### The electron affinity and mean nearest-neighbour distance of films that contain tin compared

The electron affinity and mean nearest-neighbour distance of 12 films that contain tin were calculated with PBEsol in GPAW 26.7.0, and the results are collected in the following table.

| crystal | crystal structure | film | electron affinity (eV) | mean nearest-neighbour distance (Å) |
|---|---|---|---|---|
| GeSnO4(001) | P-42_1m | 12.2 Å | 5.824 | 1.9358 |
| Ti3Sn3Se2S10(110) | – | 8 Å, Se at the surface | 5.521 | 2.4031 |
| Cd2SnO4(010) | – | 10 Å, Cd at the surface | 5.278 | 2.0950 |
| Cu2SnS3(010) | Cc | 17.2 Å | 4.913 | 2.2873 |
| SnGeSiC(11-20) | R3m | 7.4 Å | 4.425 | 2.0519 |
| Ge3Sn2Te3S2(010) | Cm | 6.2 Å | 4.207 | 2.6071 |
| Sn3Te2Se(10-10) | P-3m1 | 15.1 Å | 4.176 | 2.9376 |
| Ge2SnTe2Se(11-20) | P3m1 | 8.3 Å | 4.115 | 2.7077 |
| CdSnAs2(11-20) | R-3m | 4.0 Å | 3.964 | 2.5210 |
| GeSnTeS(11-20) | R3m | 4.2 Å | 3.851 | 2.5587 |
| SnPbSeS(11-20) | R3m | 8.4 Å | 3.620 | 2.6919 |
| K2Sn2AsP(10-10) | – | 7 Å, P at the surface | 2.686 | 2.8014 |

The electron affinity is largest for GeSnO4(001), at 5.824 eV, and smallest for K2Sn2AsP(10-10), at 2.686 eV. Broadly speaking, the crystals with a larger mean nearest-neighbour distance are those with a smaller electron affinity, though the link is a tendency rather than a rule. One exception is Ti3Sn3Se2S10(110) compared with SnGeSiC(11-20). Its mean nearest-neighbour distance of 2.4031 Å exceeds the 2.0519 Å of SnGeSiC(11-20), while its electron affinity of 5.521 eV is larger than the 4.425 eV of SnGeSiC(11-20).